**Survey of band gaps across crystals that contain iodine**

The table below gives the band gaps of 7 crystals that contain iodine, calculated with PBE+SOC in GPAW 26.7.0. Each structure had already been relaxed with PBEsol, and these calculations were performed on the resulting geometries. Of the quantities tabulated, only the mean atomic mass is obtained from the formula rather than calculated.

```
crystal,mean atomic mass (u),band gap (eV)
Cs2PtI6 (Fm-3m),135.81,0.30
CsRbPtI6 (F-43m),130.54,0.25
Cs2TeI6 (Fm-3m),128.31,0.91
Cs2SnI6 (Fm-3m),127.33,0.00
Rb2PtI6 (Fm-3m),125.27,0.20
Cs2GeI6 (Fm-3m),122.21,0.00
CsCu2I3 (Cmcm),106.78,2.12
```

Within this set, knowing the band gap of a crystal says little about its mean atomic mass.